For 8 crystals that contain cadmium, the table gives minimum optical phonon frequency, maximum zone-centre phonon frequency without LO shift and mean nearest-neighbour distance. The values come from r2SCAN calculations that I run in the unnamed plane-wave code. No calculation goes into the mean atomic mass. The formula fixes it.

| crystal | min. optical phonon at Γ (cm⁻¹) | max. phonon at Γ, no LO shift (cm⁻¹) | mean atomic mass (u) | mean nearest-neighbour distance (Å) |
|---|---|---|---|---|
| CdTiO3 (R3c) | 99.1 | 791.41 | 41.65 | 1.9383 |
| MgCdSi2P4 (I-4) | 92.0 | 479.40 | 39.60 | 2.3295 |
| GaInCdO4 (R3m) | 66.4 | 623.69 | 51.56 | 2.0361 |
| La4CdS6O (P6_3mc) | 38.7 | 375.45 | 73.03 | 2.5914 |
| Zn2Cd2TeS3 (R3m) | 22.9 | 330.82 | 72.42 | 2.4406 |
| ZnCd3HgTe5 (Cm) | 22.1 | 170.66 | 124.12 | 2.7638 |
| TaGaCd2Bi4 (Pmm2) | 16.6 | 178.71 | 163.93 | 2.7726 |
| MgCd2TeO6 (Fm-3m) | -311.0 | 870.94 | 47.27 | 2.0709 |

As a rule, though not a strict one, a crystal with a higher maximum zone-centre phonon frequency without LO shift has a smaller mean nearest-neighbour distance. Against this tendency, La4CdS6O has a higher maximum zone-centre phonon frequency without LO shift than Zn2Cd2TeS3 (375.45 cm⁻¹ against 330.82 cm⁻¹) and yet a larger mean nearest-neighbour distance (2.5914 Å against 2.4406 Å). The maximum zone-centre phonon frequency without LO shift ranges from 170.66 cm⁻¹ for ZnCd3HgTe5 up to 870.94 cm⁻¹ for MgCd2TeO6. Averaged over the crystals that contain oxygen, 4 in all, the maximum zone-centre phonon frequency without LO shift is 665.37 cm⁻¹. For the rest it is 289.90 cm⁻¹.

The negative values in the table mark imaginary frequencies, and an imaginary frequency shows that the structure isn't stable in this form.